Computed density and Poisson's ratio for crystals that contain indium

The table below lists the density and Poisson's ratio of 10 crystals that contain indium, as calculated with PET-OMat-S in UPET.

```
crystal       structure  density (g/cm³)  Poisson's ratio
In2TlP3           I-4m2              5.4           0.2802
InNiAu2            Pmmm             14.0           0.3949
Al3Ga2InP6         P3m1              3.3           0.2569
In2CuAu           P-3m1              9.6           0.4042
GaIn2P3          Cmc2_1              4.4           0.2562
Al2In2SbP3         Amm2              4.0           0.2781
In2B2AsP3            Pm              4.7           0.3137
InAg3        Cu3Au type              9.6           0.4242
Al2GaIn3N6         P31m              5.7           0.2700
Ga3In3Sb5As          Cm              5.3           0.2686
```

The highest density in the table was that of InNiAu2 (14.0 g/cm³), and the lowest was that of Al3Ga2InP6 (3.3 g/cm³). On the whole, where the Poisson's ratio was higher, the density was higher too. This tendency did not hold for In2B2AsP3 and Al2GaIn3N6. Although In2B2AsP3 had the higher Poisson's ratio (0.3137 against 0.2700), its density of 4.7 g/cm³ was lower than the 5.7 g/cm³ of Al2GaIn3N6. Splitting the table gave a mean density of 4.4 g/cm³ for the 5 crystals that contain phosphorus and of 8.8 g/cm³ for the others.